Table of volume per atom, density and formation energy for crystals of space group P-3m1 that contain carbon

The table below lists the volume per atom, density and formation energy of 10 crystals of space group P-3m1 that contain carbon, calculated with SevenNet-l3i5 in SevenNet 0.13.0. Unlike the other columns, the mean atomic mass requires no calculation, as it is fixed by the formula.

| crystal | volume per atom (Å³) | mean atomic mass (u) | density (g/cm³) | formation energy (eV/atom) |
|---|---|---|---|---|
| LiCuB2C2 | 7.7 | 19.4 | 4.159 | -0.06 |
| Ti3V3Al2C4 | 12.0 | 33.2 | 4.595 | -0.67 |
| Ti3Cr3Al2C4 | 11.6 | 33.5 | 4.771 | -0.47 |
| Ti4Al2CN | 13.7 | 33.9 | 4.125 | -0.99 |
| LiAuB2C2 | 10.0 | 41.6 | 6.925 | -0.08 |
| Zr3Hf3Al6C10 | 12.2 | 49.6 | 6.763 | -0.62 |
| Hf3Nb3Al6C10 | 11.7 | 49.8 | 7.100 | -0.50 |
| Zr4Al2CN | 17.1 | 55.6 | 5.397 | -0.90 |
| Hf2AlC3 | 11.9 | 70.0 | 9.796 | -0.43 |
| Hf4Al2CN | 16.5 | 99.2 | 10.007 | -0.92 |

The formation energy and the volume per atom broadly move in opposite directions: crystals with a higher formation energy mostly show a smaller volume per atom. The tendency does not hold for Zr4Al2CN and Ti4Al2CN. The formation energy is -0.90 eV/atom for Zr4Al2CN and -0.99 eV/atom for Ti4Al2CN, while the volume per atom is 17.1 Å³ and 13.7 Å³ respectively, so the volume per atom of Zr4Al2CN is larger.

In the series Ti4Al2CN -0.99 eV/atom, Zr4Al2CN -0.90 eV/atom, Hf4Al2CN -0.92 eV/atom, where only one element changes down a group, the formation energy does not change in a single direction. The mean formation energy is -0.94 eV/atom among the 3 crystals that contain nitrogen and -0.40 eV/atom among the rest.